**Table of mean nearest-neighbour distance and maximum atomic spin moment for films with (11-20) faces that contain nickel**

For 8 films with (11-20) faces that contain nickel, the mean nearest-neighbour distance and maximum atomic spin moment were calculated at the PBEsol level using VASP. The results are collected in the following table.

| crystal | crystal structure | film | mean nearest-neighbour distance (Å) | max. spin moment of an atom (μB) |
|---|---|---|---|---|
| NiCu(11-20) | WC type | 7.4 Å | 2.384 | 0.49 |
| NiCu3(11-20) | R-3m | 3.7 Å | 2.398 | 0.53 |
| Ni(11-20) | hcp | 6.1 Å | 2.361 | 0.74 |
| AlCoNi(11-20) | P3m1 | 6.5 Å | 2.367 | 1.47 |
| NiP2O6(11-20) | P-31m | 9.0 Å | 1.676 | 1.61 |
| Ni3Cu2Ru(11-20) | – | 7 Å, Ru at the surface | 2.442 | 1.65 |
| CoNiCu(11-20) | P3m1 | 6.2 Å | 2.367 | 1.84 |
| FeNiPt(11-20) | P3m1 | 5.3 Å | 2.412 | 3.02 |

Reading down the maximum atomic spin moment column, the largest value is that of FeNiPt(11-20), 3.02 μB, and the smallest value is that of NiCu(11-20), 0.49 μB. No clear trend connects the maximum atomic spin moment with the mean nearest-neighbour distance for these crystals.